**Crystals that contain germanium compared by Young's modulus, minimum optical phonon frequency, volume per atom and density**

For 8 crystals that contain germanium, the table gives Young's modulus, minimum optical phonon frequency, volume per atom and density as calculated with PET-OMat-S in UPET.

| crystal | structure | Young's modulus (GPa) | min. optical phonon at Γ (cm⁻¹) | volume per atom (Å³) | density (g/cm³) |
|---|---|---|---|---|---|
| SrCaAl7Ge | P4mm | 46.80 | 34 | 21.6 | 3.0 |
| TiGeSnC | P3m1 | 72.00 | 60 | 19.0 | 5.5 |
| Ge4SnC3 | P3m1 | 144.64 | 58 | 16.1 | 5.7 |
| Ge2Sn3Pb | Imm2 | 49.76 | 28 | 33.3 | 5.9 |
| GeSn5C4 | Imm2 | 150.45 | 65 | 18.5 | 6.4 |
| Y2Ni2Ge | Immm | 94.48 | 118 | 18.4 | 6.6 |
| Ti2Ta2Si3Ge | Pmm2 | 152.18 | 78 | 15.9 | 8.0 |
| Co3IrSi3Ge | R3 | 220.90 | 106 | 12.0 | 9.1 |

Looking at the Young's modulus alone, the range runs from 46.80 GPa for SrCaAl7Ge to 220.90 GPa for Co3IrSi3Ge. Crystals with a larger volume per atom mostly have a lower Young's modulus, though not without exceptions. Ge2Sn3Pb runs against this: its volume per atom is larger than that of SrCaAl7Ge (33.3 Å³ against 21.6 Å³), yet its Young's modulus, 49.76 GPa, is higher than the 46.80 GPa of SrCaAl7Ge.